## Calculated distance to the site's neighbours and change in volume per atom of oxygen-doped crystals that contain nitrogen

The table lists distance to the site's neighbours and change in volume per atom for 9 oxygen-doped crystals that contain nitrogen, calculated with PET-OMat-S+D3(BJ) in UPET.

```
crystal   crystal structure                     defect  mean distance to neighbours (Å)  change in volume (%)
ScN               rock salt  O-doped, cell of 32 atoms                             2.27                -0.158
Sc4AlN5                R-3m  O-doped, cell of 40 atoms                             2.25                -0.220
Al2PN                  P3m1  O-doped, cell of 36 atoms                             2.20                 1.698
Al5InN6                P3m1  O-doped, cell of 48 atoms                             1.98                -0.066
GaAl3N4               P-43m  O-doped, cell of 32 atoms                             1.98                -0.391
Si2GeN4                 R3m  O-doped, cell of 28 atoms                             1.97                -0.061
AlN             zinc blende  O-doped, cell of 54 atoms                             1.96                -0.339
Si3Ge3N8                 Pm  O-doped, cell of 28 atoms                             1.86                 0.276
Si3N4                P6_3/m  O-doped, cell of 28 atoms                             1.80                -0.092
```

O-doped Al2PN has the largest change in volume per atom in the table (1.698 %), and O-doped GaAl3N4 has the smallest change in volume per atom (-0.391 %). A plot of change in volume per atom against distance to the site's neighbours for these crystals would show scatter rather than a trend.